Calculated effective electron mass and minimum direct gap for crystals of three elements

Listed below are the effective electron mass and minimum direct gap of 16 crystals of three elements. The values were calculated with FLEUR at the PBE level. Prior to these calculations, all structures were relaxed with r2SCAN. The mean atomic mass is not a calculated result but follows directly from the chemical formula.

```json
[
  {"crystal": "K3NaH4", "structure": "Pmmm", "electron mass (mₑ)": 0.51, "minimum direct gap (eV)": 3.0, "mean atomic mass (u)": 18.0},
  {"crystal": "RbLiH2", "structure": "P4/mmm", "electron mass (mₑ)": 0.59, "minimum direct gap (eV)": 2.0, "mean atomic mass (u)": 23.6},
  {"crystal": "LiNbO2", "structure": "P6_3/mmc", "electron mass (mₑ)": 1.76, "minimum direct gap (eV)": 1.7, "mean atomic mass (u)": 33.0},
  {"crystal": "Zn2SnO4", "structure": "Pbam", "electron mass (mₑ)": 0.18, "minimum direct gap (eV)": 1.4, "mean atomic mass (u)": 44.8},
  {"crystal": "LaScO3", "structure": "P3m1", "electron mass (mₑ)": 1.08, "minimum direct gap (eV)": 3.7, "mean atomic mass (u)": 46.4},
  {"crystal": "Li6BiSb", "structure": "R-3m", "electron mass (mₑ)": 0.34, "minimum direct gap (eV)": 1.2, "mean atomic mass (u)": 46.5},
  {"crystal": "CuRhO2", "structure": "R-3m", "electron mass (mₑ)": 0.54, "minimum direct gap (eV)": 1.0, "mean atomic mass (u)": 49.6},
  {"crystal": "InCuO2", "structure": "P6_3/mmc", "electron mass (mₑ)": 0.49, "minimum direct gap (eV)": 0.7, "mean atomic mass (u)": 52.6},
  {"crystal": "Cs3NaH4", "structure": "Pmmm", "electron mass (mₑ)": 0.49, "minimum direct gap (eV)": 1.7, "mean atomic mass (u)": 53.2},
  {"crystal": "CsRbH2", "structure": "P4/mmm", "electron mass (mₑ)": 0.49, "minimum direct gap (eV)": 2.2, "mean atomic mass (u)": 55.1},
  {"crystal": "HfSiC2", "structure": "P3m1", "electron mass (mₑ)": 0.35, "minimum direct gap (eV)": 1.4, "mean atomic mass (u)": 57.6},
  {"crystal": "LiAsSe2", "structure": "R-3m", "electron mass (mₑ)": 0.16, "minimum direct gap (eV)": 1.2, "mean atomic mass (u)": 60.0},
  {"crystal": "MgZnSe2", "structure": "R-3m", "electron mass (mₑ)": 0.22, "minimum direct gap (eV)": 0.7, "mean atomic mass (u)": 61.9},
  {"crystal": "NaAsSe2", "structure": "R-3m", "electron mass (mₑ)": 0.15, "minimum direct gap (eV)": 1.3, "mean atomic mass (u)": 64.0},
  {"crystal": "BaCu2S2", "structure": "I4/mmm", "electron mass (mₑ)": 0.24, "minimum direct gap (eV)": 0.5, "mean atomic mass (u)": 65.7},
  {"crystal": "BeHgS2", "structure": "R3m", "electron mass (mₑ)": 0.14, "minimum direct gap (eV)": 0.9, "mean atomic mass (u)": 68.4}
]
```

A broad inverse correlation between effective electron mass and mean atomic mass is observed, with a larger effective electron mass mostly going together with a lower mean atomic mass. This tendency is not followed by CsRbH2 and Zn2SnO4. Although the effective electron mass of CsRbH2 is larger (0.49 mₑ against 0.18 mₑ), its mean atomic mass of 55.1 u is higher than the 44.8 u of Zn2SnO4. A mean effective electron mass of 0.81 mₑ is found for the 5 crystals that contain oxygen, and of 0.33 mₑ for the others. The largest effective electron mass is found for LiNbO2 (1.76 mₑ), the smallest for BeHgS2 (0.14 mₑ).